Maximum zone-centre phonon frequency without LO shift, elastic constant C11 and transverse speed of sound of crystals of space group P-6m2 that contain tin: calculated values

Calculations with MACE-MPA-0 in MACE were made for 7 crystals of space group P-6m2 that contain tin, and the maximum zone-centre phonon frequency without LO shift, elastic constant C11 and transverse speed of sound obtained from them are listed below.

| crystal | max. phonon at Γ, no LO shift (cm⁻¹) | C11 (GPa) | transverse speed of sound (km/s) |
|---|---|---|---|
| InAu6Sn | 132.1 | 128 | 0.8 |
| InAg6Sn | 134.3 | 90 | 1.4 |
| Ti3Fe3Sn2 | 183.4 | 136 | 1.9 |
| InCoSn2 | 189.9 | 93 | 1.7 |
| InCu6Sn | 196.3 | 141 | 2.0 |
| In2Ni3Sn | 217.0 | 160 | 2.4 |
| Ni3CuSn2 | 230.5 | 193 | 1.7 |

Of all the crystals listed, Ni3CuSn2 had the highest elastic constant C11 and InAg6Sn the lowest. In most cases, a crystal with a higher elastic constant C11 than another also had a higher maximum zone-centre phonon frequency without LO shift. One exception was InAu6Sn: its elastic constant C11 was higher than that of InAg6Sn (128 GPa against 90 GPa), yet its maximum zone-centre phonon frequency without LO shift, 132.1 cm⁻¹, was lower than the 134.3 cm⁻¹ of InAg6Sn. No consistent rise or fall of the elastic constant C11 appeared in the series InCu6Sn 141 GPa, InAg6Sn 90 GPa, InAu6Sn 128 GPa, although only one element changed, down its group.